The table lists the band gap and elastic constant C33 of 16 crystals that contain sulfur. All values were calculated with AM05 in SIESTA 5.4.2.

```
crystal,structure,band gap (eV),C33 (GPa)
Ga2CdS4,I-4,2.30,54
Cd2SeS,P-4m2,0.94,72
SrCu2S2,I4/mmm,0.96,140
HfSF2,P4/mmm,1.45,352
Sn5Te4S,I4/mmm,0.00,138
Hg4Se3S,P3m1,0.00,79
Be2TeS,P-4m2,1.56,124
ZrSF2,P4/mmm,1.12,311
Pb3SeS2,P-3m1,0.42,80
Hg2SeS,P-4m2,0.00,74
Zn2HgS3,P3m1,0.84,122
TiSF2,P4/mmm,0.15,286
Zn6Se5S,P3m1,1.62,127
Ge3SeS2,P-3m1,0.00,105
Mg2SeS,P-4m2,2.90,66
CaCu2S2,I4/mmm,1.02,159
```

The elastic constants C33 and the band gaps of these crystals appear unrelated. The series TiSF2 286 GPa, ZrSF2 311 GPa, HfSF2 352 GPa follows one group of the periodic table downward. Each step raises the elastic constant C33. Sorted by elastic constant C33, the table starts with Ga2CdS4 at 54 GPa. It ends with HfSF2 at 352 GPa.